# Computed band gap and electron affinity for a set of films with (110) faces

For 6 films with (110) faces, the band gap and electron affinity were calculated with PW91 using PySCF 2.15.1, and the results are collected in the table below. These calculations start from structures that had already been relaxed with PBE.

<table>
<tr><th>crystal</th><th>crystal structure</th><th>film</th><th>band gap (eV)</th><th>electron affinity (eV)</th></tr>
<tr><td>Rb2BrCl(110)</td><td>P4/mmm</td><td>8.7 Å</td><td>3.72</td><td>1.677</td></tr>
<tr><td>SnPbTe2(110)</td><td>P4/mmm</td><td>16.2 Å</td><td>0.37</td><td>3.923</td></tr>
<tr><td>CdTe(110)</td><td>zinc blende</td><td>14.0 Å</td><td>1.22</td><td>4.063</td></tr>
<tr><td>AlSb(110)</td><td>zinc blende</td><td>11.0 Å</td><td>0.58</td><td>4.260</td></tr>
<tr><td>InCuSe2(110)</td><td>I-42d</td><td>6.2 Å</td><td>0.87</td><td>4.331</td></tr>
<tr><td>SnSe2(110)</td><td>I-42d</td><td>13.4 Å</td><td>1.16</td><td>5.001</td></tr>
</table>

The band gap ranges from 0.37 eV for SnPbTe2(110) to 3.72 eV for Rb2BrCl(110). No clear trend links the electron affinity to the band gap across this set.